Calculated substitution energy and distance to the site's neighbours for niobium-doped crystals that contain oxygen

This entry collects substitution energy and distance to the site's neighbours for 7 niobium-doped crystals that contain oxygen. None of the values is measured: I calculated all of them in the unnamed plane-wave code with r2SCAN+rVV10.

```
crystal    crystal structure                      defect  substitution energy (eV)  mean distance to neighbours (Å)
PbO2                    Pa-3  Nb-doped, cell of 48 atoms                     -6.99                             2.01
IrO2                P4_2/mnm  Nb-doped, cell of 24 atoms                     -5.73                             1.98
MnSnO3                   R-3  Nb-doped, cell of 40 atoms                     -2.10                             2.06
CaMo2PbO8                I-4  Nb-doped, cell of 24 atoms                     -0.48                             1.87
LaVO4                 P2_1/c  Nb-doped, cell of 24 atoms                     -0.15                             1.85
Sr3V2O8                 R-3m  Nb-doped, cell of 26 atoms                      0.18                             1.83
Y2O3                    C2/m  Nb-doped, cell of 30 atoms                      4.59                             2.30
```

In this table the substitution energy and the distance to the site's neighbours show no clear relation. Of the crystals listed, Nb-doped Y2O3 has the largest distance to the site's neighbours, 2.30 Å, and Nb-doped Sr3V2O8 the smallest, 1.83 Å. Defect energies in this entry are for neutral defects whose atoms are exchanged with the pure elements.